Table of density of states near the Fermi level and mean nearest-neighbour distance for crystals of space group P2/m

Calculations with PBEsol in VASP yield the density of states near the Fermi level and mean nearest-neighbour distance for 13 crystals of space group P2/m. These values make up the table. The column of mean atomic masses is taken from the formulas rather than computed.

| crystal | mean atomic mass (u) | DOS within 0.2 eV of the Fermi level (states/eV per atom) | mean nearest-neighbour distance (Å) |
|---|---|---|---|
| CrFeB8 | 19.43 | 0.20 | 1.7717 |
| MnFeB8 | 19.73 | 0.19 | 1.7624 |
| MnMoB8 | 23.74 | 0.15 | 1.8187 |
| Li2NiCuO4 | 25.01 | 0.15 | 1.9118 |
| Al2CoNi | 42.90 | 0.72 | 2.4730 |
| HfTiV2N4 | 48.03 | 0.51 | 2.0877 |
| Cr7W | 68.48 | 0.72 | 2.4245 |
| PtSnTe2S2 | 105.52 | 0.23 | 2.5320 |
| Ni3AuSn4 | 105.99 | 0.50 | 2.5505 |
| Nb5W | 108.06 | 1.21 | 2.7867 |
| CoPt | 127.01 | 1.06 | 2.5672 |
| WMo | 139.90 | 0.52 | 2.7175 |
| InAu3Sb | 165.50 | 0.35 | 2.7732 |

The mean atomic mass broadly follows the mean nearest-neighbour distance. Compare Nb5W with WMo. The mean nearest-neighbour distance is 2.7867 Å for Nb5W and 2.7175 Å for WMo. The mean atomic mass, however, is 108.06 u for Nb5W and 139.90 u for WMo, so it is lower for Nb5W. The mean nearest-neighbour distance ranges from 1.7624 Å for MnFeB8 to 2.7867 Å for Nb5W.